The numbers in this table are calculated, not measured: Fermi velocity and elastic constant C33 for 6 crystals of the WC type, from r2SCAN runs in VASP 6.6.1.

| crystal | mean Fermi velocity (×10⁵ m/s) | C33 (GPa) |
|---|---|---|
| TiN | 2.925 | 715.4 |
| CdAg | 13.117 | 147.4 |
| MoP | 6.422 | 514.7 |
| VSe | 3.030 | 345.9 |
| MoC | 5.799 | 895.7 |
| CdPd | 8.572 | 224.7 |

CdAg comes out with the highest Fermi velocity, 13.117 ×10⁵ m/s. The lowest Fermi velocity belongs to TiN, at 2.925 ×10⁵ m/s. Roughly speaking, Fermi velocity runs against elastic constant C33: a higher elastic constant C33 mostly goes with a lower Fermi velocity. Not every pair follows it. For MoP the elastic constant C33 is 514.7 GPa and for VSe it is 345.9 GPa, but the Fermi velocity of MoP (6.422 ×10⁵ m/s) is higher than that of VSe (3.030 ×10⁵ m/s).